# Crystals that contain carbon: elastic constant C33, transverse speed of sound and longitudinal speed of sound

This table lists elastic constant C33, transverse speed of sound and longitudinal speed of sound for 9 crystals that contain carbon, all calculated with PET-MAD-S 1.6 in UPET. Calculations like these don't tell us whether all of these crystals can actually be made. Some of them exist only on paper.

\begin{tabular}{lrrr}
\hline
crystal & C33 (GPa) & transverse speed of sound (km/s) & longitudinal speed of sound (km/s) \\
\hline
GeSn2C (R3m) & 161.67 & 2.4 & 4.4 \\
HfTa2CN2 (P3m1) & 373.41 & 2.9 & 5.3 \\
Hf5CN4 (R-3m) & 363.77 & 3.2 & 5.5 \\
HfMoCN (R3m) & 413.00 & 3.3 & 6.2 \\
Ta3Al3C5 (P6\_3/mmc) & 288.16 & 3.9 & 6.5 \\
VMoC (I-4m2) & 261.66 & 3.6 & 6.8 \\
ZrTi2WC4 (I-4m2) & 564.31 & 4.6 & 7.7 \\
TiNbCN (P4/mmm) & 586.70 & 5.0 & 8.4 \\
TiVC2 (P4/mmm) & 504.98 & 5.6 & 9.2 \\
\hline
\end{tabular}

The range of elastic constant C33 runs from 161.67 GPa for GeSn2C up to 586.70 GPa for TiNbCN. In most cases, a crystal with a higher transverse speed of sound also has a higher elastic constant C33.

One exception is VMoC against HfTa2CN2: VMoC has the higher transverse speed of sound (3.6 km/s versus 2.9 km/s), but its elastic constant C33 is lower, 261.66 GPa versus 373.41 GPa. Averaged over the 3 crystals that contain titanium, elastic constant C33 comes to 552.00 GPa. For all the others it's 310.28 GPa.